### Table of density of states near the Fermi level and work function for films with (101) faces

We calculated the density of states near the Fermi level and work function of 10 films with (101) faces with r2SCAN in GPAW. The results are collected in the table below. Before these calculations, the structures had been relaxed with PBE, which is a different method.

```
crystal        crystal structure                     film  DOS within 0.2 eV of the Fermi level (states/eV per atom)  work function (eV)
WSi2(101)                 I4/mmm                   14.9 Å                                                       0.35                5.13
Pt2Si(101)                I4/mmm                    9.9 Å                                                       0.30                4.97
WGe2(101)                 I4/mmm                    9.3 Å                                                       0.38                4.88
TaSi2(101)                I4/mmm                    9.1 Å                                                       0.48                4.86
Al2Cu(101)                     –  10 Å, Cu at the surface                                                       0.36                4.62
SrRh2Ge2(101)             I4/mmm                   11.8 Å                                                       0.58                4.42
BaRu2As2(101)             I4/mmm                   11.9 Å                                                       0.59                4.20
TiH2(101)                      –    8 Å, H at the surface                                                       0.49                4.05
Ta2Si(101)                I4/mcm                    7.9 Å                                                       0.73                4.03
Hf2Ga(101)                I4/mcm                   10.4 Å                                                       0.84                3.71
```

As a rule of thumb for this table, the higher the density of states near the Fermi level, the smaller the work function. Not every pair of crystals follows it. WSi2(101) and Pt2Si(101) do not follow this tendency. WSi2(101) has the higher density of states near the Fermi level (0.35 states/eV per atom against 0.30 states/eV per atom), but its work function is larger (5.13 eV against 4.97 eV). Among these crystals, the density of states near the Fermi level ranges from 0.30 states/eV per atom for Pt2Si(101) to 0.84 states/eV per atom for Hf2Ga(101).